The electron affinity, minimum direct gap, surface energy and mean nearest-neighbour distance shown here for 10 films with (11-20) faces are calculated values. CP2K was used, with PBE+D4 as the method.

```
crystal	crystal structure	film	electron affinity (eV)	minimum direct gap (eV)	surface energy (J/m²)	mean nearest-neighbour distance (Å)
GaInSbN(11-20)	P3m1	7.8 Å	4.3	0.359	0.39	2.155
B2SbAs(11-20)	R3m	7.0 Å	4.5	0.915	1.50	2.093
AlGaInAs3(11-20)	P3m1	8.2 Å	3.9	1.191	0.75	2.485
BP(11-20)	wurtzite	14.4 Å	4.5	1.356	2.12	1.918
Cd2HgSeS2(11-20)	P3m1	6.3 Å	4.2	1.366	0.47	2.536
CdSe(11-20)	wurtzite	10.8 Å	4.4	1.440	0.41	2.628
ZnCdTe2(11-20)	P3m1	6.8 Å	3.4	2.067	0.34	2.672
Li4SeS(11-20)	R-3m	6.2 Å	2.4	2.908	0.63	2.432
KBrO3(11-20)	R3m	8.9 Å	2.7	3.851	0.24	1.930
CaCdF4(11-20)	R-3m	7.6 Å	3.2	3.940	0.68	2.306
```

For CaCdF4(11-20), a minimum direct gap of 3.940 eV is calculated, which is the largest in the table. The smallest minimum direct gap is that of GaInSbN(11-20), 0.359 eV. In general, the electron affinity is smaller where the minimum direct gap is larger. An exception is found for CdSe(11-20) and AlGaInAs3(11-20): the minimum direct gap of CdSe(11-20) is larger (1.440 eV against 1.191 eV), yet its electron affinity is larger (4.4 eV against 3.9 eV).